**Computed mean nearest-neighbour distance and band gap for sheets that contain sulfur**

Each of the 10 sheets that contain sulfur in the table was calculated with PBEsol using SIESTA 5.4.2, and the columns give their mean nearest-neighbour distance and band gap.

| crystal | mean nearest-neighbour distance (Å) | band gap (eV) |
|---|---|---|
| PbS | 2.7039 | 1.578 |
| PdS2 | 2.1864 | 1.278 |
| BiSb3TeSe2S3 | 2.7615 | 0.734 |
| PtTeS | 2.5237 | 0.710 |
| GaTlSeS | 2.5428 | 0.466 |
| Nb2Se3S | 2.5257 | 0.000 |
| ZrWTeS3 | 2.5009 | 0.000 |
| W4Te3S5 | 2.5011 | 0.000 |
| Hf2Sn2Te4Se3S | 2.7039 | 0.000 |
| Ga2Au2TeS3 | 2.3750 | 0.000 |

The mean nearest-neighbour distance ranges from 2.1864 Å for PdS2 to 2.7615 Å for BiSb3TeSe2S3. If the crystals are sorted by band gap, their mean nearest-neighbour distance shows no clear pattern.